Overview of formation energy, mean nearest-neighbour distance and density in crystals that contain zirconium

This table collects calculated formation energy, mean nearest-neighbour distance and density for 12 crystals that contain zirconium. The calculations used SevenNet-0 and were carried out in SevenNet 0.13.0. The mean atomic mass is computed from the formula and is not an output of the calculations.

<table>
<tr><th>crystal</th><th>structure</th><th>mean atomic mass (u)</th><th>formation energy (eV/atom)</th><th>mean nearest-neighbour distance (Å)</th><th>density (g/cm³)</th></tr>
<tr><td>ZrHfMo4</td><td>F-43m</td><td>108.92</td><td>−0.2580</td><td>2.843</td><td>9.87</td></tr>
<tr><td>Zr3AlIn2</td><td>P4/mmm</td><td>88.38</td><td>−0.4025</td><td>3.033</td><td>6.86</td></tr>
<tr><td>ZrTa2NiSi4</td><td>Pm</td><td>78.02</td><td>−0.5630</td><td>2.424</td><td>8.19</td></tr>
<tr><td>Zr4H3F</td><td>I-42m</td><td>48.36</td><td>−0.7450</td><td>2.050</td><td>5.85</td></tr>
<tr><td>ZrHf2C3</td><td>P-3m1</td><td>80.71</td><td>−0.9552</td><td>2.334</td><td>10.49</td></tr>
<tr><td>Zr3O</td><td>R-3c</td><td>72.42</td><td>−1.3714</td><td>2.278</td><td>6.57</td></tr>
<tr><td>ZrRuO4</td><td>I4_1md</td><td>42.72</td><td>−2.0992</td><td>2.027</td><td>5.85</td></tr>
<tr><td>Zr2HfPb3O9</td><td>Cmmm</td><td>75.10</td><td>−2.4682</td><td>2.210</td><td>8.44</td></tr>
<tr><td>ZrTi2NbO8</td><td>Imm2</td><td>33.99</td><td>−2.9718</td><td>1.986</td><td>4.79</td></tr>
<tr><td>Ba2ZrTiO6</td><td>Fm-3m</td><td>50.97</td><td>−3.2019</td><td>2.204</td><td>5.97</td></tr>
<tr><td>Sc2Zr2O7</td><td>Fd-3m</td><td>34.94</td><td>−3.2191</td><td>2.129</td><td>4.65</td></tr>
<tr><td>Ce2ZrO6</td><td>P-3m1</td><td>51.94</td><td>−3.4252</td><td>2.274</td><td>6.72</td></tr>
</table>

In general, a larger mean nearest-neighbour distance goes with a higher mean atomic mass in this table. Compare Zr3AlIn2 and ZrHfMo4: the mean nearest-neighbour distance is 3.033 Å for Zr3AlIn2 and 2.843 Å for ZrHfMo4, so Zr3AlIn2 has the larger mean nearest-neighbour distance. Its mean atomic mass is nevertheless lower, at 88.38 u against 108.92 u.